Let us work through a set of 15 crystals of three elements. Their band gap and effective hole mass were calculated with VASP at the TASK level and are listed below. All crystal structures were first relaxed with r2SCAN+D3(BJ), and the calculations were then done on those structures. Unlike the other columns, the mean atomic mass was not calculated with the method above but worked out from the formula.

| crystal | structure | mean atomic mass (u) | band gap (eV) | hole mass (mₑ) |
|---|---|---|---|---|
| AsTeI | P3m1 | 110 | 1.40 | 0.56 |
| W3Se5S | Cm | 109 | 1.34 | 0.75 |
| PTeI | P3m1 | 95 | 1.04 | 0.43 |
| In2SeS | Cm | 85 | 2.01 | 0.41 |
| Al2GaTe3 | C2/m | 84 | 2.27 | 0.55 |
| ZrHfS4 | P-3m1 | 66 | 1.64 | 0.88 |
| ZnSiSe3 | R-3 | 66 | 1.90 | 0.40 |
| Ga2SeS | Cm | 63 | 1.92 | 0.38 |
| Al2SeS | Cm | 41 | 2.49 | 0.56 |
| ZrMo2O8 | C2/m | 37 | 3.78 | 2.47 |
| Si3GeS8 | I-42m | 34 | 2.06 | 0.92 |
| Si3GeO8 | I-42m | 24 | 5.74 | 2.66 |
| H3C3S | P2_1/c | 10 | 1.97 | 0.93 |
| H5C9Cl | P-1 | 10 | 1.46 | 3.95 |
| H4C8N | P-1 | 9 | 1.75 | 3.27 |

In most rows, the mean atomic mass is lower when the effective hole mass is larger. This is a tendency rather than a strict rule. An exception appears with W3Se5S and Ga2SeS. Although W3Se5S has the larger effective hole mass (0.75 mₑ against 0.38 mₑ), its mean atomic mass of 109 u is higher than the 63 u of Ga2SeS. Al2GaTe3 and Al2SeS are close in effective hole mass (0.55 mₑ and 0.56 mₑ) and still differ clearly in mean atomic mass (84 u and 41 u).